Fermi velocity and degree of spin polarisation near the Fermi level in crystals that contain nitrogen, computed values

For 6 crystals that contain nitrogen, Fermi velocity and degree of spin polarisation near the Fermi level were computed using LDA in FLEUR, and the results are collected below. Relaxation of the structures was done separately, with PBE, before the runs listed here. The mean atomic mass is not a calculated result. It follows directly from the formula.

```
crystal  structure  mean Fermi velocity (×10⁵ m/s)  mean atomic mass (u)  degree of spin polarisation (%)
HfVN2       P4/mmm                           4.145                    64                             14.4
VCrN2       P4/mmm                           3.236                    33                              4.3
VRuN2       P4/mmm                           2.510                    45                             14.4
TiPbN2       P-6m2                           2.488                    71                             18.1
MnGeN2        P3m1                           2.388                    39                             53.3
BaTiN2       P-6m2                           2.320                    53                             27.2
```

The degree of spin polarisation near the Fermi level ranges from 4.3 % for VCrN2 to 53.3 % for MnGeN2. Broadly, where the Fermi velocity is higher, the degree of spin polarisation near the Fermi level is lower. HfVN2 and VCrN2 go against this: HfVN2 has the higher Fermi velocity (4.145 ×10⁵ m/s against 3.236 ×10⁵ m/s), yet its degree of spin polarisation near the Fermi level is higher, 14.4 % against 4.3 %. Splitting the table, the 3 crystals that contain vanadium give a mean degree of spin polarisation near the Fermi level of 11.0 %, and the remaining ones 32.9 %.